### Computed Fermi velocity and density of states near the Fermi level for crystals of three elements

Below are the Fermi velocity and density of states near the Fermi level of 9 crystals of three elements. All values come from calculations with PW91 in VASP. Relaxation of the crystal structures had been done beforehand with PBEsol.

| crystal | structure | mean Fermi velocity (×10⁵ m/s) | DOS within 0.2 eV of the Fermi level (states/eV per atom) |
|---|---|---|---|
| ScZrCu2 | Pm | 1.968 | 0.82 |
| TaMnB2 | Amm2 | 3.040 | 0.56 |
| In2CoCu | P-6m2 | 3.300 | 0.71 |
| Nb2CN | P3m1 | 3.690 | 0.69 |
| TaGe2Sb | R3m | 3.792 | 0.56 |
| NiPtSi | I-4m2 | 5.782 | 0.50 |
| LiMnPd2 | Heusler | 6.164 | 0.30 |
| Li2InPd | F-43m | 8.884 | 0.37 |
| GaCu2Bi | P-6m2 | 10.582 | 0.33 |

- The density of states near the Fermi level ranges from 0.30 states/eV per atom for LiMnPd2 to 0.82 states/eV per atom for ScZrCu2.
- The density of states near the Fermi level and the Fermi velocity tend to move in opposite directions: crystals with a higher density of states near the Fermi level mostly show a lower Fermi velocity.
- The tendency does not hold for Nb2CN and TaMnB2. Of the two, Nb2CN has the higher density of states near the Fermi level (0.69 states/eV per atom against 0.56 states/eV per atom), while its Fermi velocity is higher: 3.690 ×10⁵ m/s against 3.040 ×10⁵ m/s.